The table below lists the maximum gap near the Fermi level and maximum atomic spin moment of 16 point defects in crystals that contain oxygen, calculated with PBE0 in the unnamed plane-wave code. Prior to the calculations, each structure was relaxed with PBEsol.

| crystal | crystal structure | defect | max. gap near the Fermi level (eV) | max. spin moment of an atom (μB) |
|---|---|---|---|---|
| Ba2TiSnO6 | Amm2 | As-doped, cell of 30 atoms | 0.94 | 0.4 |
| MgZn7O8 | P3m1 | P-doped, cell of 48 atoms | 1.01 | 0.3 |
| V2Mn2O7 | C2/m | F-doped, cell of 33 atoms | 1.27 | 4.0 |
| MgZn5O6 | P3m1 | Ag-doped, cell of 36 atoms | 1.83 | 0.3 |
| MgZn2O3 | I-4m2 | Fe-doped, −2.4% biaxial strain in the (001) plane, cell of 54 atoms | 1.86 | 3.2 |
| SrTiO3 | I4/mcm | Ti vacancy, cell of 39 atoms | 1.88 | 0.5 |
| AlGaO3 | Cm | Pb-doped, cell of 30 atoms | 1.93 | 0.2 |
| CsNbWO6 | Imma | W vacancy, cell of 35 atoms | 1.99 | 0.8 |
| Al2GaInO6 | Cm | Pb-doped, cell of 40 atoms | 2.05 | 0.2 |
| Ta3NbO10 | Amm2 | As-doped, cell of 28 atoms | 2.69 | 0.4 |
| HfSnO4 | P-42_1m | Hf vacancy, cell of 47 atoms | 2.75 | 0.7 |
| Li4Co3OF8 | Cm | F vacancy (site 6 of 8), cell of 47 atoms | 3.04 | 2.7 |
| Si2GeSnO8 | C2 | Fe-doped, cell of 48 atoms | 3.09 | 3.1 |
| LuAsO4 | I4_1/amd | Mo-doped, cell of 48 atoms | 3.43 | 0.4 |
| ScZnAlO4 | R3m | Zn vacancy, cell of 27 atoms | 4.03 | 0.5 |
| SiO2 | P3_221 | Al-doped, cell of 54 atoms | 6.82 | 0.2 |

In this set, knowing the maximum atomic spin moment of a crystal says little about its maximum gap near the Fermi level. Maximum gap near the Fermi level ranges from 0.94 eV for As-doped Ba2TiSnO6 up to 6.82 eV for Al-doped SiO2.